Volume per atom, density and formation energy in crystals of space group Amm2 that contain tin

The table holds calculated volume per atom, density and formation energy. It covers 14 crystals of space group Amm2 that contain tin. The calculations used PBE in VASP. Unlike the other columns, the mean atomic mass follows from the formula. The calculations describe each crystal but not its preparation. Some of these crystals are purely theoretical.

```
crystal,mean atomic mass (u),volume per atom (Å³),density (g/cm³),formation energy (eV/atom)
ZrHf2SnO8,57.9,11.52,8.348,-2.9808
ZrSiSn2O6,45.3,13.81,5.446,-2.2277
KLaSn2O6,51.1,13.88,6.118,-2.1125
BaSn2PbO6,67.8,14.54,7.743,-1.7724
KSn2BiO6,58.1,14.22,6.789,-1.5097
MgCdSn2O4,54.8,15.72,5.786,-1.3978
MgCdSn2S4,62.8,29.29,3.561,-0.6041
Zn3AlPt3Sn,115.9,15.98,12.039,-0.3964
Zn3Pt3SiSn,116.0,16.03,12.016,-0.2635
Ni3Cu3Sn2,75.5,13.73,9.133,-0.0833
Ag3Au3Sn2,144.0,19.57,12.216,-0.0526
ZrCo2SnH6,33.4,8.84,6.272,-0.0491
CuAg11Sn4,107.8,19.05,9.397,-0.0055
GeSnPb14,193.3,42.01,7.639,0.2397
```

The volume per atom is largest for GeSnPb14, 42.01 Å³, and smallest for ZrCo2SnH6, 8.84 Å³. As a rule, the mean atomic mass is higher where the volume per atom is larger. The rule is not strict.

An exception: MgCdSn2O4 has a larger volume per atom than Ni3Cu3Sn2 (15.72 Å³ against 13.73 Å³). Its mean atomic mass is lower all the same (54.8 u against 75.5 u). Of the crystals listed, 3 contain zirconium. Mean volume per atom: 11.39 Å³. Mean for the remainder: 19.46 Å³.